VASP 6.6.1 calculations with PBE+D3(BJ) gave the density, mean nearest-neighbour distance and formation energy of the 17 crystals that contain germanium in the table. The mean atomic mass is given by the formula rather than calculated.

| crystal | density (g/cm³) | mean nearest-neighbour distance (Å) | formation energy (eV/atom) | mean atomic mass (u) |
|---|---|---|---|---|
| ZrGePb2O6 (Pmm2) | 8.1 | 2.008 | -2.0105 | 67.42 |
| GeSnO4 (C2) | 3.8 | 1.860 | -1.4442 | 42.56 |
| ZrGe2SnS8 (Pmm2) | 4.0 | 2.424 | -0.5649 | 50.97 |
| Ni2Ru3Si3Ge2 (Cmmm) | 8.7 | 2.461 | -0.4715 | 65.01 |
| VGeSe4 (P-3m1) | 5.9 | 2.526 | -0.3881 | 73.24 |
| GeS2 (Ibam) | 3.0 | 2.242 | -0.3784 | 45.58 |
| Zn4SiGe2SnN8 (P1) | 5.9 | 1.890 | -0.3479 | 41.60 |
| Ge5Se2S8 (P-3m1) | 4.3 | 2.439 | -0.2952 | 51.84 |
| Ge3Se2S4 (P-1) | 4.6 | 2.435 | -0.2768 | 56.01 |
| GeSnSe3S (Pm) | 5.5 | 2.587 | -0.2737 | 76.72 |
| GeSnSe4 (C2) | 5.9 | 2.629 | -0.2413 | 84.54 |
| Ge4TeSe3S4 (P3m1) | 5.1 | 2.515 | -0.2044 | 65.27 |
| GeSnAs2 (P3m1) | 4.8 | 2.525 | 0.0841 | 85.30 |
| CdGeN2 (R3m) | 6.5 | 1.933 | 0.2539 | 53.26 |
| Si4GeC7 (P-6) | 2.9 | 1.672 | 0.4132 | 22.42 |
| Si5Ge4C3 (P3m1) | 3.8 | 2.095 | 0.7264 | 38.91 |
| HgGeN2 (P-6m2) | 7.7 | 2.028 | 1.2408 | 75.31 |

The formation energy ranges from -2.0105 eV/atom for ZrGePb2O6 to 1.2408 eV/atom for HgGeN2. The table shows no clear relation between density and formation energy.